For 9 crystals that contain oxygen, the volume per atom and density have been calculated with SevenNet-0+D3(BJ), using SevenNet. The results are collected in the table below. The mean atomic mass is given by the composition and is therefore independent of the calculations reported here.

| crystal | volume per atom (Å³) | density (g/cm³) | mean atomic mass (u) |
|---|---|---|---|
| Ba2TaAlO6 (P4/mmm) | 13.0 | 7.412 | 57.86 |
| GaInO3 (Cm) | 12.3 | 6.290 | 46.51 |
| Sr2OF2 (Cmmm) | 17.2 | 4.432 | 45.85 |
| Y2GaInO6 (P-6m2) | 13.5 | 5.631 | 45.83 |
| BaSrTi2O6 (Cm) | 12.6 | 5.505 | 41.67 |
| LaY2Sc3O9 (Cm) | 12.9 | 5.114 | 39.71 |
| SiGeO4 (P2_1) | 15.2 | 2.996 | 27.45 |
| TiSiO4 (P-6m2) | 20.8 | 1.864 | 23.32 |
| LiAlO2 (P4_12_12) | 10.5 | 2.609 | 16.48 |

The values of density are bounded by those of Ba2TaAlO6 and TiSiO4, at 7.412 g/cm³ and 1.864 g/cm³ respectively. A higher mean atomic mass is, for the most part, accompanied by a higher density. Sr2OF2 and BaSrTi2O6 form an exception: the higher mean atomic mass belongs to Sr2OF2 (45.85 u, compared with 41.67 u), whereas its density (4.432 g/cm³) is lower than that of BaSrTi2O6 (5.505 g/cm³). Its heavier atoms notwithstanding, Sr2OF2 is less dense than BaSrTi2O6. The explanation lies in the volume per atom, which is 17.2 Å³ for Sr2OF2 and 12.6 Å³ for BaSrTi2O6. It should be stated that calculations of this kind do not establish whether all of these crystals can be made, and some of them exist only on paper.